# Calculated values of effective hole mass, effective electron mass and band gap for crystals of space group Cm that contain phosphorus

This table holds calculated values, not measured ones: the effective hole mass, effective electron mass and band gap of 7 crystals of space group Cm that contain phosphorus, obtained with r2SCAN in the unnamed code. The crystal structures used here had already been relaxed with PBEsol. Unlike the other columns, the mean atomic mass follows from the formula alone.

\begin{tabular}{lrrrr}
\hline
crystal & hole mass (mₑ) & electron mass (mₑ) & band gap (eV) & mean atomic mass (u) \\
\hline
AlGa5As3P3 & 0.2 & 0.1 & 1.5 & 57.77 \\
Al3Ga2InAs5P & 0.2 & 0.1 & 1.5 & 61.73 \\
AlGaIn2As3P & 0.2 & 0.1 & 1.0 & 72.76 \\
Al5In2Sb4AsP2 & 0.3 & 0.4 & 0.9 & 70.60 \\
Al2In4Sb3P3 & 0.2 & 0.1 & 0.5 & 80.95 \\
Al2In4As3P3 & 0.2 & 0.1 & 1.3 & 69.24 \\
B2PN & 0.5 & 0.4 & 2.2 & 16.65 \\
\hline
\end{tabular}

On the whole, the mean atomic mass is lower where the band gap is larger, though not in every case. The tendency does not hold for AlGaIn2As3P and Al5In2Sb4AsP2. The band gap of AlGaIn2As3P is 1.0 eV and that of Al5In2Sb4AsP2 is 0.9 eV, but the mean atomic mass of AlGaIn2As3P, 72.76 u, is higher than the 70.60 u of Al5In2Sb4AsP2. Of all the crystals here, B2PN has the largest band gap (2.2 eV), while Al2In4Sb3P3 has the smallest (0.5 eV).